## Computed distance to the site's neighbours and change in volume per atom for point defects in crystals that contain indium

We calculated the distance to the site's neighbours and change in volume per atom of 7 point defects in crystals that contain indium. The method was PBE+D3(BJ), and the runs were done in the unnamed plane-wave code.

```
crystal     crystal structure                                                                defect  mean distance to neighbours (Å)  change in volume (%)
In4TeSeS2                P3m1  As-doped, −1.5% biaxial strain in the (0001) plane, cell of 32 atoms                           2.5864                  −1.4
GaIn3Se3S                P3m1                                             P-doped, cell of 32 atoms                           2.4978                  −1.3
GaIn3S4                  P3m1                                            Hg-doped, cell of 32 atoms                           2.6216                  −1.1
InTe                 P6_3/mmc                                            Cd-doped, cell of 32 atoms                           2.8083                  −0.8
Ga2In2Se3S               P3m1                                                              16.7% As                           2.3919                  −0.5
Ga3InS4                  P3m1                                                              2.78% Cl                           2.5459                   0.4
In4Te2SeS                P3m1                                            Sb-doped, cell of 32 atoms                           2.7897                   0.6
```

The change in volume per atom and the distance to the site's neighbours do not track each other here. Knowing one tells you little about the other. In the table, Sb-doped In4Te2SeS has the largest change in volume per atom. That value is 0.6 %. At the other end sits As-doped In4TeSeS2, with −1.4 %.